r2SCAN calculations in VASP supply the maximum shift of a host atom, maximum gap near the Fermi level and defect formation energy for the 13 point defects in crystals that contain antimony of this table.

| crystal | crystal structure | defect | max. shift of a host atom (Å) | max. gap near the Fermi level (eV) | defect formation energy (eV) |
|---|---|---|---|---|---|
| Sb4Te3Se3 | C2/m | Se-on-Te antisite (6-fold site), cell of 30 atoms | 0.156 | 0.3 | −0.323 |
| InAlSb2 | P3m1 | Al-on-In antisite, cell of 36 atoms | 0.132 | 0.9 | −0.084 |
| AlGaIn2Sb4 | P-4m2 | In-on-Ga antisite, cell of 32 atoms | 0.126 | 0.5 | −0.058 |
| Al2InSb3 | I-4m2 | In-on-Al antisite, cell of 30 atoms | 0.130 | 1.2 | 0.032 |
| Al2GaInSb4 | I-42m | In-on-Al antisite, cell of 32 atoms | 0.117 | 0.9 | 0.092 |
| Ga6SbAs5 | Cm | Sb-on-As antisite (site 3 of 5), cell of 24 atoms | 0.132 | 0.4 | 0.608 |
| BiSb3Te2Se4 | – | Sb vacancy (site 3 of 3), sheet, cell of 19 atoms | 0.411 | 0.7 | 2.102 |
| Al3SbAs2 | I-4m2 | Al-on-Sb antisite, cell of 30 atoms | 0.149 | 0.5 | 2.664 |
| Sr6BiSbN2 | Fm-3m | N vacancy, cell of 29 atoms | 0.154 | 0.5 | 3.075 |
| CoSbS | P2_13 | S vacancy, cell of 23 atoms | 0.362 | 0.3 | 3.254 |
| Al4SbP3 | Cm | Al interstitial, cell of 33 atoms | 0.222 | 0.6 | 3.477 |
| ScNiSb | half-Heusler | Sb interstitial, cell of 25 atoms | 0.216 | 0.3 | 5.905 |
| CsSbP2O8 | P-3 | P vacancy, cell of 35 atoms | 2.472 | 1.8 | 12.005 |

Where the defect formation energy is higher, the maximum shift of a host atom is usually larger as well. The In-on-Al antisite in Al2GaInSb4 has a higher defect formation energy than the Se-on-Te antisite in Sb4Te3Se3 (0.092 eV against −0.323 eV). Its maximum shift of a host atom, at 0.117 Å, is nevertheless smaller than the 0.156 Å of the Se-on-Te antisite in Sb4Te3Se3.

The Sb interstitial in ScNiSb and the Sb vacancy in BiSb3Te2Se4 form a further exception: the Sb interstitial in ScNiSb has the higher defect formation energy (5.905 eV against 2.102 eV), yet its maximum shift of a host atom is smaller than that of the Sb vacancy in BiSb3Te2Se4 (0.216 Å against 0.411 Å). Of the crystals listed, the P vacancy in CsSbP2O8 has the largest maximum shift of a host atom, at 2.472 Å, and the In-on-Al antisite in Al2GaInSb4 the smallest, at 0.117 Å. All defects are treated as neutral. Their energies refer to atoms exchanged with the pure elements.